### Point defects in crystals that contain bromine: computed outward shift of the neighbours and maximum gap near the Fermi level

For 6 point defects in crystals that contain bromine, outward shift of the neighbours and maximum gap near the Fermi level were calculated with LDA in VASP. The table sums up what came out.

```
crystal	crystal structure	defect	mean outward shift of neighbours (Å)	max. gap near the Fermi level (eV)
MgSn2Br6	P-31m	Mg-on-Sn antisite, cell of 27 atoms	-0.25	1.754
RbKIBr	R3m	Rb-on-K antisite, cell of 28 atoms	0.08	3.679
RbBr	P4/mmm	Rb vacancy, +1% biaxial strain in the (001) plane, cell of 31 atoms	0.10	4.094
CsPb2Br5	I4/mcm	Br vacancy (4-fold site), cell of 31 atoms	-0.03	2.441
Li6BrCl5	P2/m	Li vacancy (site 4 of 4), cell of 23 atoms	0.05	6.104
Sr4SiIBr3	P-43m	Br-on-Si antisite, cell of 36 atoms	0.14	0.276
```

There is no obvious pattern connecting outward shift of the neighbours with maximum gap near the Fermi level in the table.